I ran LDA calculations in the unnamed plane-wave code for 10 crystals that contain sulfur. The table gives their mean nearest-neighbour distance, Young's modulus and density.

| crystal | mean nearest-neighbour distance (Å) | Young's modulus (GPa) | density (g/cm³) |
|---|---|---|---|
| Li3PSeS3 (Cm) | 2.19 | 33 | 2.477 |
| YNbSiGeS8 (I-4m2) | 2.24 | 94 | 3.557 |
| Cs2RbTaS8 (I-42m) | 2.40 | 28 | 4.116 |
| Mg2HgSeS2 (Cm) | 2.45 | 46 | 4.571 |
| Ba4Se3S5 (P1) | 2.52 | 35 | 4.576 |
| GaInSeS (R3m) | 2.47 | 50 | 5.104 |
| Mn3ZnS4 (Pm-3m) | 2.43 | 128 | 5.154 |
| TeSO6 (R-3) | 1.69 | 338 | 5.724 |
| FeRuS4 (P2/m) | 2.22 | 315 | 5.731 |
| LiBiSO (P4/nmm) | 2.34 | 110 | 7.040 |

The Young's modulus ranges from 28 GPa for Cs2RbTaS8 to 338 GPa for TeSO6. Crystals with a higher Young's modulus mostly have a higher density as well. It is a tendency, not a strict rule. Against this, YNbSiGeS8 has a higher Young's modulus than Ba4Se3S5 (94 GPa against 35 GPa). Its density, 3.557 g/cm³, is lower than that of Ba4Se3S5, 4.576 g/cm³. A further case is TeSO6 next to LiBiSO. The Young's modulus is 338 GPa for TeSO6 and 110 GPa for LiBiSO, which makes it higher for TeSO6. The density of TeSO6, at 5.724 g/cm³, is still lower than that of LiBiSO, at 7.040 g/cm³.